The effective electron mass, formation energy and volume per atom of crystals of space group Pm

For 14 crystals of space group Pm, the following table gives the effective electron mass, formation energy and volume per atom as calculated with PBE in the unnamed code. The mean atomic mass is given by the formula and is not a calculated result.

| crystal | mean atomic mass (u) | electron mass (mₑ) | formation energy (eV/atom) | volume per atom (Å³) |
|---|---|---|---|---|
| SiGe2SnO8 | 35.0 | 0.24 | -1.7696 | 9.97 |
| ScAl2InCd2O8 | 40.5 | 0.30 | -2.1905 | 12.40 |
| Si2Ge3SnN8 | 36.1 | 0.29 | -0.2154 | 12.70 |
| Zn3CdO4 | 46.6 | 0.08 | -1.2927 | 13.36 |
| BaSrZr2O6 | 50.3 | 0.56 | -3.2619 | 14.84 |
| CsRbP2H4O8 | 25.8 | 0.50 | -1.8238 | 14.85 |
| Y2Sc3InN6 | 42.6 | 0.50 | -1.3605 | 15.04 |
| SiGeSn4N8 | 49.1 | 0.16 | 0.1242 | 15.19 |
| V3Bi3N8 | 63.7 | 0.85 | 0.0204 | 16.78 |
| Al2GaIn2P5 | 50.8 | 0.14 | -0.4188 | 22.94 |
| BaZnSeO | 74.4 | 0.37 | -1.6555 | 23.16 |
| Zn3Be2Te3SeS | 70.8 | 0.15 | -0.5031 | 23.79 |
| ZnCd7TeSe3S4 | 84.1 | 0.08 | -0.6209 | 27.76 |
| Zr2As3PS12 | 45.7 | 0.84 | -0.5170 | 28.17 |

The volume per atom is largest for Zr2As3PS12, at 28.17 Å³, and smallest for SiGe2SnO8, at 9.97 Å³. Crystals with a larger volume per atom tend to have a higher mean atomic mass as well, though the relation is not strict. Compared with V3Bi3N8, Zr2As3PS12 has a larger volume per atom, 28.17 Å³ against 16.78 Å³, but a mean atomic mass that is lower, 45.7 u against 63.7 u.